# Surface energy, density of states near the Fermi level and work function of films with (010) faces

This table holds the surface energy, density of states near the Fermi level and work function that I calculated for 10 films with (010) faces. The calculations were done with PBE in GPAW 26.7.0.

\begin{tabular}{lrrrrr}
\hline
crystal & crystal structure & film & surface energy (J/m²) & DOS within 0.2 eV of the Fermi level (states/eV per atom) & work function (eV) \\
\hline
ZrHfN(010) & Cmmm & 11.5 Å & 2.114 & 0.702 & 3.32 \\
Ti3MoN2(010) & Imm2 & 6.3 Å & 1.863 & 1.034 & 3.51 \\
TiTaGe2(010) & Amm2 & 7.6 Å & 1.594 & 0.855 & 3.74 \\
ZrWSi2Ge2(010) & Amm2 & 4.8 Å & 1.294 & 0.681 & 4.06 \\
TiAl6Mo(010) & C2/m & 3.8 Å & 1.847 & 1.111 & 4.23 \\
NiSb2(010) & Pnnm & 15.9 Å & 0.760 & 0.502 & 4.44 \\
W3Mo(010) & Immm & 4.5 Å & 3.020 & 1.009 & 4.53 \\
NiIrSi2(010) & Pmc2\_1 & 12.0 Å & 2.591 & 0.359 & 4.65 \\
TiWO4(010) & Cmmm & 3.5 Å & 0.978 & 0.749 & 4.65 \\
TiTaSi4(010) & Amm2 & 7.1 Å & 1.740 & 0.461 & 4.66 \\
\hline
\end{tabular}

I find the highest surface energy for W3Mo(010) (3.020 J/m²) and the lowest for NiSb2(010) (0.760 J/m²). The surface energy and the density of states near the Fermi level do not appear to be related in any clear way here. Among the entries, 3 crystals contain molybdenum. Their mean surface energy comes to 2.243 J/m², while the remaining crystals give 1.582 J/m².